For 14 crystals of three elements, the Debye temperature and formation energy were calculated with SevenNet-0, using SevenNet. The results are collected in the table that follows. Unlike the other columns, the mean atomic mass was not calculated but derived from each formula.

```json
[
  {"crystal": "MgTiO3 (R3c)", "elastic Debye temperature (K)": 626.5, "mean atomic mass (u)": 24.0, "formation energy (eV/atom)": -2.9747},
  {"crystal": "NbVSi4 (C2/m)", "elastic Debye temperature (K)": 481.9, "mean atomic mass (u)": 42.7, "formation energy (eV/atom)": -0.4250},
  {"crystal": "Al3Co2Ag (Cm)", "elastic Debye temperature (K)": 379.2, "mean atomic mass (u)": 51.1, "formation energy (eV/atom)": -0.2815},
  {"crystal": "HfTi2N3 (Immm)", "elastic Debye temperature (K)": 570.0, "mean atomic mass (u)": 52.7, "formation energy (eV/atom)": -1.8003},
  {"crystal": "MgTa2O6 (P-42_1m)", "elastic Debye temperature (K)": 473.3, "mean atomic mass (u)": 53.6, "formation energy (eV/atom)": -2.8776},
  {"crystal": "Na3I2Cl (C2/c)", "elastic Debye temperature (K)": 171.2, "mean atomic mass (u)": 59.7, "formation energy (eV/atom)": -1.5277},
  {"crystal": "TaInO4 (P2/c)", "elastic Debye temperature (K)": 396.1, "mean atomic mass (u)": 60.0, "formation energy (eV/atom)": -2.3946},
  {"crystal": "WMo3N4 (P-6m2)", "elastic Debye temperature (K)": 487.9, "mean atomic mass (u)": 66.0, "formation energy (eV/atom)": -0.3929},
  {"crystal": "Na6I5Cl (C2/m)", "elastic Debye temperature (K)": 151.5, "mean atomic mass (u)": 67.3, "formation energy (eV/atom)": -1.4586},
  {"crystal": "Ge2Se3S (C2)", "elastic Debye temperature (K)": 156.3, "mean atomic mass (u)": 69.0, "formation energy (eV/atom)": -0.2872},
  {"crystal": "HfTa3O8 (Pmmm)", "elastic Debye temperature (K)": 374.2, "mean atomic mass (u)": 70.8, "formation energy (eV/atom)": -2.8260},
  {"crystal": "ZnGeAs2 (R3m)", "elastic Debye temperature (K)": 166.8, "mean atomic mass (u)": 72.0, "formation energy (eV/atom)": -0.1306},
  {"crystal": "GaFe2Sb (P2_1)", "elastic Debye temperature (K)": 247.5, "mean atomic mass (u)": 75.8, "formation energy (eV/atom)": -0.0072},
  {"crystal": "NaCrTe2 (R-3m)", "elastic Debye temperature (K)": 197.7, "mean atomic mass (u)": 82.5, "formation energy (eV/atom)": -0.5759}
]
```

Crystals with a higher mean atomic mass tend, on the whole, to have a lower Debye temperature. The tendency does not hold everywhere. For WMo3N4, the mean atomic mass is 66.0 u, above the 51.1 u of Al3Co2Ag, but the Debye temperature of WMo3N4, 487.9 K, is higher than that of Al3Co2Ag, 379.2 K. A further departure from the trend concerns GaFe2Sb and Na6I5Cl. Although the mean atomic mass of GaFe2Sb is higher, at 75.8 u compared with 67.3 u, its Debye temperature is higher, with 247.5 K against 151.5 K for Na6I5Cl.